The following table reports calculated defect formation energy and outward shift of the neighbours for 8 gallium vacancies. The calculations were made with PET-OMat-S, and UPET 0.3.1 was used throughout.

| crystal | crystal structure | defect | defect formation energy (eV) | mean outward shift of neighbours (Å) |
|---|---|---|---|---|
| TiGa3 | I4/mmm | Ga vacancy (site 2 of 2), cell of 35 atoms | 0.99 | −0.041 |
| GaRu | CsCl type | Ga vacancy, cell of 31 atoms | 2.42 | 0.011 |
| GaAlN2 | Cm | Ga vacancy, −1% biaxial strain in the (11-20) plane, cell of 31 atoms | 7.36 | 0.104 |
| AlGa3Sb2As2 | Pmm2 | Ga vacancy (site 2 of 4), cell of 31 atoms | 1.82 | −0.332 |
| GaAuO2 | P6_3/mmc | Ga vacancy, cell of 31 atoms | 5.84 | 0.116 |
| Ga6Sb2As3P | Cm | Ga vacancy (next to 1 As, 2 P and 1 Sb), cell of 23 atoms | 2.65 | −0.184 |
| Ga5InN6 | P3m1 | Ga vacancy (site 2 of 5), cell of 35 atoms | 6.76 | 0.280 |
| ZnGaPS | R3m | Ga vacancy, cell of 27 atoms | 4.39 | −0.083 |

As a rule, the defect formation energy and the outward shift of the neighbours rise together in this table, although individual crystals may depart from this. The tendency does not hold for the Ga vacancy in Ga6Sb2As3P and the Ga vacancy in TiGa3. With a defect formation energy of 2.65 eV, the Ga vacancy in Ga6Sb2As3P lies above the Ga vacancy in TiGa3 at 0.99 eV, yet the outward shift of the neighbours of the Ga vacancy in Ga6Sb2As3P is smaller, with −0.184 Å against −0.041 Å. The largest outward shift of the neighbours in the table belongs to the Ga vacancy in Ga5InN6 (0.280 Å). The smallest is that of the Ga vacancy in AlGa3Sb2As2 (−0.332 Å).

Each defect is taken to be neutral. In computing its energy, atoms are exchanged with the pure elements.